I calculated the mean nearest-neighbour distance and surface energy of 11 films that contain ruthenium with PET-OMat-S in UPET. The results are in the table.

```
crystal            crystal structure    film  mean nearest-neighbour distance (Å)  surface energy (J/m²)
TiNbRu2(110)                  P4/mmm   6.5 Å                                 2.66                  2.277
NiRuGe2(001)                    P2_1   9.5 Å                                 2.42                  1.658
Zr3RuW2Si3(010)                 Amm2  18.3 Å                                 2.60                  2.489
IrRu(10-11)                     R-3m   9.4 Å                                 2.62                  2.771
TiNbAl2Ru4(10-10)               R-3m   3.8 Å                                 2.47                  2.637
NiRuSi2(001)                    P2_1   4.6 Å                                 2.36                  1.802
Ta2CoRu(110)                  P4/mmm   4.3 Å                                 2.47                  2.005
Al2Ru(10-10)               CdI2 type   9.9 Å                                 2.52                  1.519
Al6CoNiRu(11-20)                P3m1   4.0 Å                                 2.37                  1.384
Ni2RuSi6(10-10)                P-3m1  10.0 Å                                 2.33                  1.310
ZnRuB4(110)                     Pmm2   7.3 Å                                 1.84                  0.617
```

Of the crystals in the table, IrRu(10-11) has the highest surface energy, 2.771 J/m², and ZnRuB4(110) the lowest surface energy, 0.617 J/m². Crystals with a higher surface energy mostly have a larger mean nearest-neighbour distance as well, though not without exceptions. TiNbAl2Ru4(10-10) and TiNbRu2(110) go against this. The surface energy of TiNbAl2Ru4(10-10) is higher (2.637 J/m² against 2.277 J/m²), but its mean nearest-neighbour distance is smaller (2.47 Å against 2.66 Å).